Table of density and mean nearest-neighbour distance for crystals that contain platinum

Using UPET 0.3.1 with PET-OMat-S, I obtained density and mean nearest-neighbour distance for 16 crystals that contain platinum. These are listed in the table. Unlike the other values, the mean atomic mass follows from the formula alone.

| crystal | structure | mean atomic mass (u) | density (g/cm³) | mean nearest-neighbour distance (Å) |
|---|---|---|---|---|
| Li8PtO6 | R-3 | 23.1 | 4.4 | 1.9369 |
| Co4Ni2PtIrSi8 | Cm | 60.3 | 7.9 | 2.3032 |
| Al2NiPt | P4/mmm | 76.9 | 9.6 | 2.5572 |
| CoNi4Cu2Pt | P3m1 | 77.0 | 10.8 | 2.4880 |
| PtSiC | half-Heusler | 78.4 | 9.5 | 2.3742 |
| PtIrSi4 | P4/mmm | 83.3 | 8.7 | 2.4802 |
| Fe5Ni4Pt3 | Pm | 91.6 | 12.1 | 2.5689 |
| MnFe2Ni5Pt4 | P4mm | 103.4 | 13.4 | 2.5626 |
| Fe3CoNi4Pt4 | Pmm2 | 103.5 | 13.4 | 2.5662 |
| PtGe2 | P6/mmm | 113.4 | 10.8 | 2.7186 |
| KEuPt2As2 | P-3m1 | 121.8 | 8.1 | 2.7654 |
| FeNiPt2 | R3m | 126.2 | 15.2 | 2.5637 |
| FeCoPt2 | P4mm | 126.2 | 15.4 | 2.5622 |
| Pt6Si3Ge | C2/m | 132.7 | 14.2 | 2.4989 |
| NbPtIrW5 | Pmm2 | 174.9 | 18.0 | 2.5904 |
| LaPt3 | Cu3Au type | 181.0 | 15.8 | 2.9940 |

The largest mean nearest-neighbour distance in the table belongs to LaPt3 (2.9940 Å), the smallest to Li8PtO6 (1.9369 Å). Crystals with a larger mean nearest-neighbour distance mostly have a higher mean atomic mass as well. An exception is Fe5Ni4Pt3: its mean nearest-neighbour distance (2.5689 Å) is larger than that of Pt6Si3Ge (2.4989 Å), yet its mean atomic mass (91.6 u) is lower than that of Pt6Si3Ge (132.7 u).